This table collects the band gaps of 11 crystals that contain sulfur. The values come from rev-vdW-DF2 calculations carried out in VASP 6.6.1. Relaxation of the structures was done separately, with rVV10, before the present calculations. Unlike the other columns, the mean atomic mass requires no calculation, only the formula.

\begin{tabular}{lrrr}
\hline
crystal & structure & mean atomic mass (u) & band gap (eV) \\
\hline
TiPtSe2S2 & C2/m & 78 & 0.00 \\
TaPtSe2S2 & C2/m & 100 & 0.00 \\
NbPt3Se4S4 & P2/m & 94 & 0.00 \\
NbPtSe2S2 & C2/m & 85 & 0.00 \\
PtWSe2S2 & C2/m & 100 & 0.00 \\
Mo2TeS3 & P3m1 & 69 & 0.17 \\
CdSnSeS & R3m & 86 & 0.57 \\
GeSb2Te2S2 & R3m & 91 & 0.61 \\
H12C22SN2O2 & P-1 & 9 & 0.95 \\
SnS & Pnma & 75 & 0.97 \\
GeSnS2 & Pmc2\_1 & 64 & 1.04 \\
\hline
\end{tabular}

- Crystals with a higher mean atomic mass tend to have a smaller band gap.
- The trend does not hold for GeSb2Te2S2 against TiPtSe2S2. Although GeSb2Te2S2 has a higher mean atomic mass, 91 u compared with 78 u, its band gap of 0.61 eV is larger than the 0.00 eV of TiPtSe2S2.
- The mean atomic mass hardly separates NbPtSe2S2 (85 u) from CdSnSeS (86 u). Their band gaps, 0.00 eV and 0.57 eV, differ distinctly.
- The 5 crystals that contain platinum have a mean band gap of 0.00 eV, against 0.72 eV for the others.

Calculations of this kind do not show whether all of these crystals can be made. Some exist only on paper.